**Density, volume per atom and band gap of crystals of space group C2/m that contain tellurium**

Using the unnamed code with r2SCAN+D3(BJ), I calculated the density, volume per atom and band gap of 14 crystals of space group C2/m that contain tellurium, as listed below. Unlike the other columns, the mean atomic mass came from the formula alone.

| crystal | density (g/cm³) | mean atomic mass (u) | volume per atom (Å³) | band gap (eV) |
|---|---|---|---|---|
| Bi4Sb2Te9 | 7.2 | 149 | 34.455 | 0.6 |
| BiSbTe3 | 7.0 | 143 | 33.927 | 0.4 |
| Pt3Te4Se2 | 9.7 | 139 | 23.856 | 0.0 |
| Hf2Te3S | 7.0 | 129 | 30.309 | 0.0 |
| Sb2Te3 | 6.3 | 125 | 33.237 | 0.4 |
| Ga2Te5 | 5.8 | 111 | 32.061 | 0.5 |
| TiGeTe6 | 6.2 | 111 | 29.642 | 0.4 |
| Zr2TiTe6 | 6.2 | 111 | 29.594 | 0.0 |
| Al2Te5 | 5.1 | 99 | 32.480 | 1.2 |
| Sb2As2Te3Se2S | 5.8 | 97 | 27.441 | 0.3 |
| Sb4Te3S3 | 5.5 | 97 | 29.190 | 0.0 |
| P2Te3 | 5.7 | 89 | 25.845 | 0.0 |
| Sb2As2Te3S3 | 5.4 | 87 | 26.601 | 0.5 |
| TiSn2Te2S4 | 4.8 | 74 | 25.912 | 0.0 |

There was a general tendency for a higher density to go with a higher mean atomic mass. P2Te3 and Al2Te5 did not fit this. The density of P2Te3 was higher (5.7 g/cm³ against 5.1 g/cm³), but its mean atomic mass was lower, 89 u against 99 u. Even with heavier atoms, Al2Te5 ended up less dense than P2Te3, because its volume per atom of 32.480 Å³ was larger than the 25.845 Å³ of P2Te3. Density follows directly from mean atomic mass divided by volume per atom.